For 6 crystals with the half-Heusler structure I computed Debye temperature and density at the AM05 level in VASP. The table gives the values.

| crystal | elastic Debye temperature (K) | density (g/cm³) |
|---|---|---|
| TiPdGe | 354.50 | 7.42 |
| ZrPdGe | 342.99 | 7.96 |
| ThNiSn | 269.93 | 9.93 |
| ThPdSn | 240.82 | 10.05 |
| HfPdGe | 301.02 | 10.72 |
| ThPtSn | 224.44 | 11.89 |

- I find the highest density for ThPtSn (11.89 g/cm³) and the lowest for TiPdGe (7.42 g/cm³).
- Sorting by density shows a tendency: the crystals with a higher density mostly have a lower Debye temperature.
- An exception is HfPdGe: its density (10.72 g/cm³) is higher than that of ThNiSn (9.93 g/cm³), yet its Debye temperature (301.02 K) is higher than that of ThNiSn (269.93 K).
- Down the group, the density grows from one member to the next: TiPdGe 7.42 g/cm³, ZrPdGe 7.96 g/cm³, HfPdGe 10.72 g/cm³.